The table below lists 14 films with (001) faces. For each crystal it gives the maximum atomic spin moment and density of states near the Fermi level. All values were calculated with r2SCAN in VASP. Before these calculations, the structures were relaxed. The method used for that step was PBEsol.

| crystal | crystal structure | film | max. spin moment of an atom (μB) | DOS within 0.2 eV of the Fermi level (states/eV per atom) |
|---|---|---|---|---|
| Fe2MoB4(001) | Immm | 18.8 Å | 2.1 | 0.376 |
| Ni2CuPt(001) | – | 8 Å, Pt at the surface | 0.8 | 0.956 |
| Ti3O5(001) | Cmcm | 14.9 Å | 0.5 | 0.338 |
| Ti2CrN3(001) | Immm | 17.5 Å | 2.6 | 0.320 |
| Fe(001) | fcc | 10.2 Å | 2.9 | 0.820 |
| CoPd(001) | C2/m | 4.4 Å | 2.2 | 0.814 |
| FeNi2Ru(001) | – | 9 Å, Ru at the surface | 2.9 | 0.760 |
| V4GaS8(001) | F-43m | 9.6 Å | 1.5 | 0.139 |
| CoRh(001) | C2/m | 4.3 Å | 2.2 | 1.015 |
| MnB(001) | Pnma | 4.1 Å | 3.4 | 0.583 |
| RbFeS2(001) | C2/c | 7.2 Å | 2.9 | 0.355 |
| Fe4B3(001) | C2/c | 3.7 Å | 2.8 | 0.428 |
| Fe2CoPt(001) | Cmcm | 4.1 Å | 3.3 | 0.470 |
| Co2Ru(001) | C2/m | 11.4 Å | 2.0 | 1.017 |

Next, compare the maximum atomic spin moment with the density of states near the Fermi level. In this table, the two show no clear relation.